## Results for single layers: density of states near the Fermi level and work function

For 10 single layers, the density of states near the Fermi level and work function were computed at the PBE level in CP2K and are listed here. Before these calculations, all structures had already been relaxed with PBEsol.

```
crystal    DOS within 0.2 eV of the Fermi level (states/eV per atom)  work function (eV)
AlPd5I2                                                         0.38               4.191
PtMoS4                                                          0.73               5.148
ZrHfTaSe6                                                       0.31               4.971
LiTa2S4                                                         0.34               5.790
ReTe2                                                           0.72               3.646
Ta2NiS4                                                         0.53               5.664
Zn2TeSe                                                         0.27               4.588
HfVSe4                                                          0.39               5.465
NaTa2S4                                                         0.34               5.748
Sr2FeI2O2                                                       0.25               3.768
```

The density of states near the Fermi level did not follow the work function in any clear way here. The density of states near the Fermi level ranged from 0.25 states/eV per atom for Sr2FeI2O2 to 0.73 states/eV per atom for PtMoS4.